# How crystals that contain tungsten compare: density of states near the Fermi level, density and volume per atom

We calculated the density of states near the Fermi level, density and volume per atom of 8 crystals that contain tungsten. The method was LAK, and the program was VASP 6.6.1. The results fill the table below. Unlike the other values, the mean atomic mass is fixed by the formula alone.

```
crystal    structure  DOS within 0.2 eV of the Fermi level (states/eV per atom)  density (g/cm³)  volume per atom (Å³)  mean atomic mass (u)
NbIr6W         P-6m2                                                       0.43             19.8                  15.0                   179
TaW2            Fmmm                                                       0.47             17.9                  16.9                   183
W4Mo3           Fmmm                                                       0.44             14.8                  16.4                   146
NbWC2           Pmm2                                                       0.62             11.1                  11.2                    75
AlWMo2          Ama2                                                       0.44             10.6                  15.7                   101
TaWSi2Ge2       Cmmm                                                       0.23             10.5                  15.0                    94
Al3W2         I4/mmm                                                       0.38              9.6                  15.5                    90
AlWCN           P3m1                                                       0.23              8.2                  12.0                    59
```

Sort the crystals by mean atomic mass, and the density mostly climbs along with it. The tendency does not hold for TaWSi2Ge2 and NbWC2. With 94 u against 75 u, TaWSi2Ge2 has the higher mean atomic mass, but with 10.5 g/cm³ against 11.1 g/cm³, its density is lower. The atoms of TaWSi2Ge2 are heavier than those of NbWC2. Yet TaWSi2Ge2 is the less dense of the two. The reason is space. Each atom of TaWSi2Ge2 takes up 15.0 Å³, against 11.2 Å³ in NbWC2. NbIr6W has the highest density in the table, at 19.8 g/cm³. AlWCN has the lowest, at 8.2 g/cm³.